Calculated maximum gap near the Fermi level and distance to the site's neighbours for point defects in crystals that contain oxygen

The table lists the maximum gap near the Fermi level and distance to the site's neighbours of 8 point defects in crystals that contain oxygen, calculated with LDA in VASP 6.6.1.

| crystal | crystal structure | defect | max. gap near the Fermi level (eV) | mean distance to neighbours (Å) |
|---|---|---|---|---|
| MgZn3O4 | P3m1 | Y-doped, cell of 32 atoms | 1.026 | 2.102 |
| ZrGeO4 | I-4m2 | Ta-doped, cell of 30 atoms | 2.939 | 1.977 |
| MgZnO2 | P3m1 | 4.17% N | 1.312 | 1.941 |
| Ba2CaMoO6 | I4/m | 8.33% F | 2.443 | 2.161 |
| Al2GaInO6 | P-3m1 | 16.7% Cl | 0.745 | 2.636 |
| ZrHfO4 | P-4m2 | 6.25% N | 3.047 | 2.421 |
| KNbO3 | Pm | W-doped, +2.25% biaxial strain in the (001) plane, cell of 30 atoms | 1.477 | 1.949 |
| Ta2O5 | Cmmm | 25% Zr | 2.275 | 2.071 |

We found no systematic connection between the maximum gap near the Fermi level and the distance to the site's neighbours here.